## Computed mean nearest-neighbour distance and formation energy: crystals that contain bismuth

Listed below are 20 crystals that contain bismuth together with their mean nearest-neighbour distance and formation energy. All values were calculated with PBE using CP2K.

| crystal | mean nearest-neighbour distance (Å) | formation energy (eV/atom) |
|---|---|---|
| TiAl2BiO6 (R3) | 1.9662 | -2.304 |
| Lu2BiP (R-3m) | 2.8678 | -1.122 |
| LuScBiP (P2/m) | 2.8128 | -1.105 |
| Y4GaPd4Bi (P4/m) | 2.8567 | -0.863 |
| Ba4Zn2Bi3Sb (Cm) | 3.1011 | -0.803 |
| GaIn3BiP3 (Pmm2) | 2.5647 | -0.162 |
| Ge4Bi3SbTe10 (Pm) | 2.8811 | -0.115 |
| Lu2YBiO6 (P4/mmm) | 2.2660 | -2.314 |
| BiSbO4 (C2/c) | 2.0674 | -1.158 |
| Hg2Bi (cubic Laves) | 3.2561 | 0.199 |
| PdBi (NiAs type) | 2.8955 | -0.238 |
| Ge4BiSb3Te10 (Pm) | 2.8744 | -0.088 |
| TaBi2SbO8 (Cm) | 2.0456 | -1.691 |
| Cd2Bi (cubic Laves) | 3.2008 | 0.100 |
| Al3BiAs2 (P3m1) | 2.5329 | -0.247 |
| ScBiN2 (C2/m) | 2.2844 | -0.424 |
| InBi (CsCl type) | 3.3894 | 0.059 |
| Sr2BiH (P4/mmm) | 2.8927 | -0.704 |
| TaPb2BiO6 (R-3) | 2.1641 | -1.769 |
| InBi (R-3m) | 3.4756 | 0.062 |

Of all crystals in the table, TiAl2BiO6 has the smallest mean nearest-neighbour distance (1.9662 Å) and InBi (R-3m) the largest (3.4756 Å). Crystals with a larger mean nearest-neighbour distance tend to have a higher formation energy as well. Lu2BiP and ScBiN2 go against this. Although the mean nearest-neighbour distance of Lu2BiP (2.8678 Å) is larger than that of ScBiN2 (2.2844 Å), a lower formation energy is obtained for Lu2BiP: -1.122 eV/atom against -0.424 eV/atom. The tendency is also broken by Ba4Zn2Bi3Sb and GaIn3BiP3. With 3.1011 Å, the mean nearest-neighbour distance of Ba4Zn2Bi3Sb is larger than the 2.5647 Å of GaIn3BiP3, whereas its formation energy of -0.803 eV/atom is lower than the -0.162 eV/atom of GaIn3BiP3. The mean nearest-neighbour distance of Lu2BiP, 2.8678 Å, is close to that of Ge4BiSb3Te10, 2.8744 Å. The formation energy, however, is -1.122 eV/atom for Lu2BiP and -0.088 eV/atom for Ge4BiSb3Te10.